# Results for crystals of space group Pmmn that contain oxygen: band gaps

This page gives calculated band gaps for 8 crystals of space group Pmmn that contain oxygen. The calculations were done in SIESTA at the AM05 level. All geometries were relaxed with PBEsol beforehand. The mean atomic mass in the table comes straight from the formula, not from the calculations.

```
crystal  band gap (eV)  mean atomic mass (u)
V2O5             1.642                    26
Nb2O5            2.005                    38
SrCu2O3          0.000                    44
HfTiO4           2.261                    48
HfGeO4           1.085                    53
ZrHfO4           4.138                    56
HfSnO4           1.844                    60
Ta2O5            1.975                    63
```

The largest band gap in the table belongs to ZrHfO4 (4.138 eV), the smallest band gap to SrCu2O3 (0.000 eV). Sorting by band gap does not bring the mean atomic mass into any recognisable order.